# Crystals of space group Amm2 that contain nitrogen: bulk modulus, Poisson's ratio and Debye temperature

Here we consider 8 crystals of space group Amm2 that contain nitrogen and report their bulk modulus, Poisson's ratio and Debye temperature, which were calculated at the PBEsol level with the unnamed code.

```
crystal     bulk modulus (GPa)  Poisson's ratio  elastic Debye temperature (K)
V3CN2                      297           0.2730                            828
VW2CN2                     382           0.2307                            676
TiW2CN2                    355           0.2123                            683
Zr3Ta5N8                   322           0.2534                            587
NbW2CN2                    377           0.2456                            630
Zr5HfAl2N2                 146           0.2350                            471
Ta2VN3                     351           0.2101                            683
TaW2CN2                    386           0.2467                            586
```

There is no evident connection here between the Poisson's ratio and the bulk modulus. In the sequence VW2CN2 0.2307, NbW2CN2 0.2456, TaW2CN2 0.2467, where only one element changes down a group, each step brings an increase in Poisson's ratio. The Poisson's ratio ranges from 0.2101 for Ta2VN3 to 0.2730 for V3CN2.

Whether all of these crystals can be prepared is not something these calculations can show, and a number of them exist only on paper.